Current results on effective hole mass, volume per atom and band gap for crystals that contain carbon

This report covers 10 crystals that contain carbon. For each of them I calculated the effective hole mass, volume per atom and band gap with LDA in VASP, and the table gives the values.

\begin{tabular}{lrrr}
\hline
crystal & hole mass (mₑ) & volume per atom (Å³) & band gap (eV) \\
\hline
GeSnC6 (P-42m) & 0.42 & 9.274 & 0.673 \\
Si2CO6 (C2) & 2.80 & 10.052 & 6.267 \\
Si4GeC5 (I-4m2) & 0.47 & 10.538 & 1.326 \\
TiSiC2 (P3m1) & 0.30 & 11.279 & 0.991 \\
TiGeC2 (P6\_3mc) & 1.48 & 12.212 & 1.121 \\
HfSiC2 (P3m1) & 0.78 & 12.734 & 1.148 \\
Al2CS (P3m1) & 0.55 & 15.063 & 1.557 \\
Ga2CS (P3m1) & 0.36 & 15.420 & 1.081 \\
SnC (R3m) & 0.24 & 15.827 & 0.955 \\
SnH5CIBr2N2 (Pm) & 0.15 & 17.741 & 0.925 \\
\hline
\end{tabular}

As far as I can see, the effective hole mass tends to follow the band gap: where the band gap is larger, the effective hole mass is usually larger too. The trend fails for Si4GeC5 and TiGeC2. Si4GeC5 leads in band gap, 1.326 eV to 1.121 eV, and yet its effective hole mass of 0.47 mₑ is smaller than the 1.48 mₑ of TiGeC2. The same kind of exception appears for TiSiC2 and GeSnC6. With 0.991 eV, the band gap of TiSiC2 is larger than the 0.673 eV of GeSnC6, yet the effective hole mass of TiSiC2, 0.30 mₑ, is smaller than that of GeSnC6, 0.42 mₑ. Among these results, GeSnC6 has the smallest band gap (0.673 eV) and Si2CO6 the largest band gap (6.267 eV).